# A table of mean nearest-neighbour distance, maximum zone-centre phonon frequency without LO shift and minimum optical phonon frequency for crystals of space group I-4m2

The table below lists the mean nearest-neighbour distance, maximum zone-centre phonon frequency without LO shift and minimum optical phonon frequency of 15 crystals of space group I-4m2, all calculated with PET-OMat-S in UPET.

```
crystal     mean nearest-neighbour distance (Å)  max. phonon at Γ, no LO shift (cm⁻¹)  min. optical phonon at Γ (cm⁻¹)
Si2GeC3                                    1.91                                820.82                            232.6
FeCoB2                                     1.96                                731.62                            183.2
TaAl2Ni                                    2.70                                366.89                            130.8
LaCoAgGe2                                  2.69                                218.10                             82.3
Mg5Se3S2                                   2.53                                370.78                             55.0
ZnCd2SeS2                                  2.50                                280.54                             44.6
AlIn2SbAs2                                 2.64                                317.05                             42.2
Zn2PbSeS2                                  2.49                                276.22                             39.8
Hf2SiSnO8                                  1.85                                916.21                             22.2
ScGeSbS4                                   2.64                                240.71                           −106.9
GaGeBiTe4                                  2.86                                184.20                           −107.2
HfVO4                                      1.99                                655.14                           −132.1
ScAlIn2N4                                  2.16                                543.12                           −206.3
Al2InSb5N8                                 2.05                                619.88                           −249.5
BaMgTa2N4                                  2.16                                641.51                           −285.5
```

As a general pattern, the maximum zone-centre phonon frequency without LO shift tends to be lower where the mean nearest-neighbour distance is larger. Some crystals may not follow it. Not every pair follows it. Compare TaAl2Ni and Zn2PbSeS2: the mean nearest-neighbour distance of TaAl2Ni is 2.70 Å, that of Zn2PbSeS2 is 2.49 Å, but for the maximum zone-centre phonon frequency without LO shift we find 366.89 cm⁻¹ for TaAl2Ni and 276.22 cm⁻¹ for Zn2PbSeS2, so the maximum zone-centre phonon frequency without LO shift of TaAl2Ni is higher. Among these crystals, GaGeBiTe4 has the largest mean nearest-neighbour distance (2.86 Å). The smallest value, 1.85 Å, is found for Hf2SiSnO8. Whenever a phonon frequency in the table is negative, read it as an imaginary frequency. This means that the structure, as given, is not stable.